The table lists the density of states near the Fermi level and Fermi velocity of 15 crystals of three elements, calculated with PBE in FLEUR. All structures were first relaxed with PBEsol and then used for these calculations. Unlike the other columns, the mean atomic mass comes from the formula, not from the calculations.

| crystal | mean atomic mass (u) | DOS within 0.2 eV of the Fermi level (states/eV per atom) | mean Fermi velocity (×10⁵ m/s) |
|---|---|---|---|
| FeCoNi (P3m1) | 57.8 | 1.23 | 2.5 |
| CoNiCu (P3m1) | 60.4 | 1.04 | 3.1 |
| TiNi2Cu (Heusler) | 57.2 | 0.92 | 3.3 |
| TiCo2Mo (Cmmm) | 65.4 | 1.05 | 3.4 |
| CrMoN2 (Pmm2) | 44.0 | 0.62 | 3.6 |
| NbMoAs2 (P-6m2) | 84.7 | 0.70 | 3.8 |
| TaVGe2 (Pmm2) | 94.3 | 0.52 | 4.4 |
| CrMoN2 (P-3m1) | 44.0 | 0.65 | 4.5 |
| BaTaSe2 (P-6m2) | 119.1 | 0.47 | 4.9 |
| GePb2C (R3m) | 124.8 | 0.26 | 5.6 |
| TaNbMo2 (P2/m) | 116.4 | 0.65 | 6.3 |
| Al2CuRu (P4/mmm) | 54.6 | 0.30 | 6.6 |
| Al2CuPt (P2/m) | 78.1 | 0.32 | 7.4 |
| LiGa2Pd (Heusler) | 63.2 | 0.23 | 10.5 |
| CdAg2Pb (Heusler) | 133.8 | 0.32 | 11.9 |

No crystal in the table exceeds CdAg2Pb in Fermi velocity, at 11.9 ×10⁵ m/s, and none falls below FeCoNi, at 2.5 ×10⁵ m/s. The Fermi velocity broadly decreases as the density of states near the Fermi level increases across the table. Compared with TaVGe2, TaNbMo2 has a higher density of states near the Fermi level (0.65 states/eV per atom against 0.52 states/eV per atom) but a higher Fermi velocity (6.3 ×10⁵ m/s against 4.4 ×10⁵ m/s), contrary to the trend. A further exception is Al2CuPt, which has a higher density of states near the Fermi level than GePb2C (0.32 states/eV per atom against 0.26 states/eV per atom) but a higher Fermi velocity (7.4 ×10⁵ m/s against 5.6 ×10⁵ m/s). Splitting the table into the 3 crystals that contain nickel and the rest gives a mean Fermi velocity of 3.0 ×10⁵ m/s for the first group and 6.1 ×10⁵ m/s for the second.